The table below lists the surface energy and mean nearest-neighbour distance of 12 films that contain aluminium. All values were calculated with EAM in LAMMPS.

| crystal | crystal structure | film | surface energy (J/m²) | mean nearest-neighbour distance (Å) |
|---|---|---|---|---|
| Al2CoNi(001) | Cmcm | 6.1 Å | 2.6 | 2.4269 |
| AlNi(001) | Pmmn | 15.3 Å | 1.7 | 2.4370 |
| Al3Cu2(101) | I4/mmm | 10.9 Å | 1.4 | 2.5513 |
| TiAl(100) | P4/nmm | 9.8 Å | 1.4 | 2.7564 |
| Al5Ni2(11-20) | R-3m | 7.1 Å | 1.4 | 2.5113 |
| AlCu5(100) | C2/m | 19.0 Å | 1.3 | 2.5469 |
| AlCu3(100) | Pmmn | 6.3 Å | 1.3 | 2.4770 |
| Al3Ag(010) | C2/m | 4.4 Å | 1.2 | 2.7543 |
| AlAg(10-11) | R-3m | 10.2 Å | 1.1 | 2.8042 |
| ZrAl3(100) | I4/mmm | 5.9 Å | 1.0 | 2.8885 |
| Al5Ag(100) | C2/m | 14.0 Å | 1.0 | 2.8288 |
| MgAl(10-10) | R-3m | 4.4 Å | 0.8 | 2.8858 |

Among these crystals, Al2CoNi(001) reaches the highest surface energy. The crystal with the lowest surface energy is MgAl(10-10). As a rule, a larger mean nearest-neighbour distance goes with a lower surface energy, though the rule need not hold for every pair. The tendency does not hold for Al3Cu2(101) and AlCu3(100). Although the mean nearest-neighbour distance is larger for Al3Cu2(101), at 2.5513 Å compared with 2.4770 Å, its surface energy of 1.4 J/m² is higher than the 1.3 J/m² of AlCu3(100). For the 3 crystals that contain nickel, the mean surface energy is 1.9 J/m². It is 1.2 J/m² for all other crystals. With a mean nearest-neighbour distance of 2.4269 Å, Al2CoNi(001) is close to AlNi(001) at 2.4370 Å. Its surface energy of 2.6 J/m², however, lies well apart from the 1.7 J/m² of AlNi(001).